### Elastic constant C11 and elastic constant C13 of crystals of three elements

In this table, 14 crystals of three elements appear with their elastic constant C11 and elastic constant C13. None of the numbers were measured. All were calculated with PW91 in VASP 6.6.1.

| crystal | structure | C11 (GPa) | C13 (GPa) |
|---|---|---|---|
| AlB2N3 | I-4m2 | 651.74 | 163.05 |
| ScInN2 | P4/mmm | 357.89 | 121.45 |
| HfSiC2 | P-4m2 | 310.20 | 122.51 |
| AlB2As3 | I-4m2 | 211.65 | 59.43 |
| Si6GeSn | R3m | 150.54 | 34.20 |
| Si7Ge8Sn | P-4m2 | 145.97 | 44.72 |
| AlGa2As3 | I-4m2 | 125.51 | 44.64 |
| Mg2AsH | P4/mmm | 111.50 | 16.67 |
| MgZnSe2 | R-3m | 104.71 | 37.10 |
| AlGa2Sb3 | I-4m2 | 89.10 | 32.84 |
| ScInSe3 | P6_3/mmc | 75.57 | 26.12 |
| SnPbTe2 | P4/mmm | 74.34 | 4.92 |
| Cd2AsH | P4/mmm | 71.01 | 42.47 |
| SiSn2Pb | P-4m2 | 65.48 | 29.37 |

A higher elastic constant C11 usually goes with a higher elastic constant C13 in this table, with some exceptions. Not every pair follows this. Mg2AsH has a higher elastic constant C11 than Cd2AsH, 111.50 GPa against 71.01 GPa, yet its elastic constant C13 is lower: 16.67 GPa against 42.47 GPa. Of all entries, AlB2N3 has the highest elastic constant C11 (651.74 GPa) and SiSn2Pb the lowest (65.48 GPa).